For 11 films with (110) faces, we calculated the work function and surface energy with PBEsol, running Quantum ESPRESSO 7.5. Here is what came out.

| crystal | crystal structure | film | work function (eV) | surface energy (J/m²) |
|---|---|---|---|---|
| LaAu(110) | CsCl type | 21.0 Å | 2.88 | 0.772 |
| Ti2NbN3(110) | I4/mmm | 4.3 Å | 2.95 | 1.447 |
| HfAlPd(110) | half-Heusler | 8.7 Å | 3.97 | 1.694 |
| AuPt(110) | P4/mmm | 11.9 Å | 5.62 | 1.750 |
| AlNiCu2(110) | F-43m | 8.1 Å | 4.86 | 1.810 |
| VRuSi(110) | half-Heusler | 8.0 Å | 4.27 | 2.100 |
| FePd(110) | P4/mmm | 7.6 Å | 4.68 | 2.205 |
| Al2RhRu(110) | P4/mmm | 10.5 Å | 4.82 | 2.451 |
| CoPt(110) | P4/mmm | 9.4 Å | 5.22 | 2.612 |
| Mn2AlW(110) | Heusler | 4.1 Å | 4.90 | 2.802 |
| IrRu(110) | P4/mmm | 9.5 Å | 5.33 | 3.559 |

As a rough rule here, the larger the work function, the higher the surface energy. A case that breaks the pattern is AuPt(110) next to Al2RhRu(110). Its work function is larger, 5.62 eV compared with 4.82 eV, and still its surface energy is lower, 1.750 J/m² compared with 2.451 J/m². Averaged over the 3 crystals that contain ruthenium, the surface energy is 2.703 J/m². The other crystals average 1.887 J/m².